VASP was used to compute the band gap and mean nearest-neighbour distance of 12 sheets that contain scandium with r2SCAN. The table collects the results.

\begin{tabular}{lrr}
\hline
crystal & band gap (eV) & mean nearest-neighbour distance (Å) \\
\hline
Sc3BiTe3Se3 & 1.402 & 2.754 \\
ScAsTeSe2 & 1.361 & 2.729 \\
ScGeBiSe4 & 1.281 & 2.764 \\
ScSbTe3 & 1.163 & 2.944 \\
Sc2GeTe4 & 1.145 & 2.901 \\
ScSnSbSe4 & 0.958 & 2.801 \\
Sc2TeSe2 & 0.910 & 2.746 \\
Sc4Te3Se3 & 0.811 & 2.768 \\
ScInSb6Te4Se8 & 0.673 & 2.800 \\
Sc2As2Te5S & 0.444 & 2.644 \\
Sc2GeTe2Se2 & 0.148 & 2.737 \\
ScGaGeTe4 & 0.000 & 2.841 \\
\hline
\end{tabular}

The mean nearest-neighbour distance and the band gap show no clear link in this table. Similar mean nearest-neighbour distance does not mean similar band gap. ScAsTeSe2 and Sc2GeTe2Se2 show this, with a mean nearest-neighbour distance of 2.729 Å and 2.737 Å but a band gap of 1.361 eV and 0.148 eV. Sc3BiTe3Se3 has the largest band gap in the table, at 1.402 eV. ScGaGeTe4 has the smallest, at 0.000 eV.